Maximum shift of a host atom and gap between filled and empty levels for point defects in crystals that contain tungsten

Calculations with GFN1-xTB in tblite 0.8.0 gave the maximum shift of a host atom and gap between filled and empty levels shown here. The table contains 11 point defects in crystals that contain tungsten.

```
crystal    crystal structure                                                                  defect  max. shift of a host atom (Å)  gap between filled and empty levels (eV)
W3MoSe2S6                 Cm                        S-on-Se antisite (next to 3 W), cell of 36 atoms                          0.026                                      1.46
W2Mo2SeS7                 Pm                        Se-on-S antisite (site 6 of 7), cell of 24 atoms                          0.026                                      1.41
WMoSe4                 P-6m2                                      Mo-on-W antisite, cell of 24 atoms                          0.031                                      1.13
WMo3Se8                P-6m2                              Se vacancy (site 1 of 4), cell of 35 atoms                          0.221                                      0.50
W3MoS8                  Pmm2                               S vacancy (site 4 of 4), cell of 23 atoms                          0.074                                      0.25
W4SeS7                    Cm                               S vacancy (site 3 of 7), cell of 23 atoms                          0.073                                      0.24
W2SeS3                  P3m1                                        H interstitial, cell of 25 atoms                          0.158                                      0.00
WMoSe3S                   Cm                                       Mo interstitial, cell of 25 atoms                          1.237                                      0.00
WMoSe2S2               P-6m2  Mo vacancy, −1.5% biaxial strain in the (0001) plane, cell of 23 atoms                          0.226                                      0.00
WSeS                      Cm                      W vacancy (next to 1 S and 5 Se), cell of 23 atoms                          0.501                                      0.00
WMo3S8                 P-6m2                                       Li interstitial, cell of 49 atoms                          1.482                                      0.00
```

The 8 crystals that contain molybdenum have a mean gap between filled and empty levels of 0.59 eV. The other crystals have a mean of 0.08 eV. In most cases, the crystal with the larger maximum shift of a host atom has the smaller gap between filled and empty levels. Some pairs break this pattern. The Se vacancy in WMo3Se8 and the S vacancy in W4SeS7 form an exception. The maximum shift of a host atom of the Se vacancy in WMo3Se8 is 0.221 Å, against 0.073 Å for the S vacancy in W4SeS7. The gap between filled and empty levels of the Se vacancy in WMo3Se8 is 0.50 eV, which is larger than the 0.24 eV of the S vacancy in W4SeS7.